**Crystals that contain tellurium, band gaps**

Computed with G0W0@PBE (VASP): band gaps for 8 crystals that contain tellurium. All structures had been relaxed with PBE+D3(BJ) before these runs. Only the mean atomic mass is not a calculated value. It follows from the formula.

| crystal | structure | mean atomic mass (u) | band gap (eV) |
|---|---|---|---|
| Sb2TeSe2 | R-3m | 105.8 | 0.31 |
| SbAsTeSe2 | R3m | 96.4 | 0.46 |
| MoTeSe | P6_3mc | 100.8 | 0.76 |
| Mo4TeSeS6 | Pm | 65.2 | 0.86 |
| WMo3Te2SeS5 | Pm | 80.5 | 0.87 |
| W3MoTe2Se6 | P3m1 | 114.7 | 0.91 |
| AlInTe2 | P-6m2 | 99.3 | 0.98 |
| W4TeS7 | Cm | 90.6 | 1.28 |

W4TeS7 has the largest band gap (1.28 eV), Sb2TeSe2 the smallest (0.31 eV). There is no clear relation between the band gap and the mean atomic mass in this table. For the 3 entries that contain tungsten, the band gap averages 1.02 eV. The remaining ones average 0.67 eV.